## Table of bulk modulus and Poisson's ratio for crystals of three elements

Below are the bulk modulus and Poisson's ratio of 7 crystals of three elements. None of these numbers are measured. They come from PBEsol calculations done in VASP.

```
crystal,structure,bulk modulus (GPa),Poisson's ratio
CdHg2Te3,I-4m2,41.68,0.3503
CdSnAs2,P-4m2,54.93,0.3260
Ca4S3O,Pm-3m,67.23,0.2194
CaAuAs,half-Heusler,69.87,0.3733
ZnCoTe2,P-3m1,89.59,0.3433
LuYO3,C2/m,156.24,0.3552
Ti3VN4,Pm-3m,307.82,0.2299
```

Comparing the bulk modulus with the Poisson's ratio across the table, no obvious trend shows up.